Computed net spin moment per atom and density of states near the Fermi level for crystals of three elements

The table below holds the net spin moment per atom and density of states near the Fermi level of 15 crystals of three elements, obtained from LDA calculations performed in GPAW. The column of mean atomic mass is derived from the formula alone.

```
crystal                    net moment per atom (μB)  DOS within 0.2 eV of the Fermi level (states/eV per atom)  mean atomic mass (u)
AlCo6Mo (P4/mmm)                                0.1                                                       1.19                    60
VBeFe2 (Heusler)                                0.2                                                       0.93                    43
NbAlCo6 (P4/mmm)                                0.2                                                       1.26                    59
TaCrC2 (R-3m)                                   0.2                                                       0.73                    64
SrMn2P2 (P-3m1)                                 0.5                                                       0.85                    52
MnFe3B2 (Fmm2)                                  0.5                                                       1.04                    41
CaMnO3 (cubic perovskite)                       0.6                                                       0.36                    29
ZnCoO2 (P-6m2)                                  0.7                                                       0.57                    39
MnRu2Sn (Heusler)                               0.8                                                       0.72                    94
CrCo2Ge (Heusler)                               1.0                                                       0.73                    61
MnGaPt (P6_3/mmc)                               1.1                                                       0.53                   107
MnCrAl2 (Heusler)                               1.1                                                       0.67                    40
Fe2CoGe (F-43m)                                 1.2                                                       0.54                    61
Fe2NiCu (Cm)                                    1.3                                                       0.88                    58
MnPtSb (half-Heusler)                           1.3                                                       0.25                   124
```

TaCrC2 (density of states near the Fermi level 0.73 states/eV per atom, net spin moment per atom 0.2 μB) and MnRu2Sn (density of states near the Fermi level 0.72 states/eV per atom, net spin moment per atom 0.8 μB) match in density of states near the Fermi level but not in net spin moment per atom. A higher density of states near the Fermi level mostly goes with a smaller net spin moment per atom. Compared with CaMnO3, Fe2NiCu has a higher density of states near the Fermi level, 0.88 states/eV per atom against 0.36 states/eV per atom, and nevertheless a larger net spin moment per atom, 1.3 μB against 0.6 μB.